Table of band gaps for crystals that contain silver

The following table holds calculated values. It gives the band gaps for 6 crystals that contain silver. The calculations used TPSSh in VASP. The structures used here were not relaxed with the same method. Their relaxation had been done with HSE06. The mean atomic mass is fixed by the composition. It was not calculated.

| crystal | structure | mean atomic mass (u) | band gap (eV) |
|---|---|---|---|
| AlGaAg2O4 | P-3m1 | 47.1 | 1.93 |
| AlGaAg2O4 | P-6m2 | 47.1 | 1.84 |
| InCdAgSe3 | Cc | 95.3 | 0.73 |
| MgAg2SnSe4 | I-42m | 84.3 | 0.88 |
| AlAgO2 | P6_3/mmc | 41.7 | 2.41 |
| GaAgO2 | P6_3/mmc | 52.4 | 1.53 |

The band gap ranges from 0.73 eV for InCdAgSe3 to 2.41 eV for AlAgO2. Where the band gap is larger, the mean atomic mass is usually lower. The mean band gap is 2.06 eV for the 3 crystals that contain aluminium. It is 1.05 eV for all other crystals.